**Point defects in crystals that contain oxygen compared by maximum atomic spin moment and gap between filled and empty levels**

Each row of the table belongs to one of 18 point defects in crystals that contain oxygen and shows its maximum atomic spin moment and gap between filled and empty levels, as CP2K calculates them with PBE. A relaxation with r2SCAN precedes these calculations and supplies the structures.

| crystal | crystal structure | defect | max. spin moment of an atom (μB) | gap between filled and empty levels (eV) |
|---|---|---|---|---|
| Ba2HfTiO6 | Fm-3m | Fe-doped, cell of 40 atoms | 3.38 | 0.000 |
| MgZn3O4 | P3m1 | Mn-doped, cell of 32 atoms | 4.82 | 0.000 |
| ZrTiPb2O6 | I4mm | N-doped, cell of 30 atoms | 0.85 | 0.000 |
| Ba3Ti2O7 | Fmm2 | N-doped, cell of 24 atoms | 0.93 | 0.000 |
| Zn2Ni3O8 | P6_3mc | Zn vacancy (4-fold site), cell of 25 atoms | 0.38 | 0.000 |
| HfO2 | P4_2/nmc | Nb-doped, cell of 24 atoms | 1.00 | 0.000 |
| LaCuSeO | P4/nmm | Cu-on-Se antisite, cell of 32 atoms | 0.18 | 0.000 |
| LaNbO4 | I4_1/a | Ca-doped, cell of 24 atoms | 0.11 | 0.000 |
| LuYTa2O8 | C2 | far pair of N dopants, cell of 24 atoms | 0.00 | 0.040 |
| TiO2 | rutile | Ti vacancy, cell of 23 atoms | 1.05 | 0.290 |
| SrCaO2 | R-3m | N-doped, cell of 28 atoms | 0.91 | 0.415 |
| Ta3VO10 | Amm2 | Hf-doped, cell of 42 atoms | 0.26 | 0.448 |
| ZrHf3O8 | P-42m | Hf vacancy (site 2 of 2), cell of 23 atoms | 0.80 | 0.501 |
| Na2MoO4 | spinel | F-doped, cell of 28 atoms | 0.83 | 0.507 |
| LuAl2BiO6 | R3 | Sn-doped, cell of 40 atoms | 0.59 | 0.519 |
| ZrHfGe2O8 | I-4 | Ge vacancy (site 2 of 2), cell of 23 atoms | 0.82 | 0.566 |
| Sc2AlGaO6 | Cm | N-doped, cell of 40 atoms | 0.71 | 0.697 |
| Ta2O5 | Cmmm | N-doped, cell of 28 atoms | 0.75 | 1.189 |

Of all entries, Mn-doped MgZn3O4 has the largest maximum atomic spin moment, at 4.82 μB, and LuYTa2O8 (far pair of N dopants) the smallest maximum atomic spin moment, at 0.00 μB. Across the table, the gap between filled and empty levels and the maximum atomic spin moment vary without any evident connection.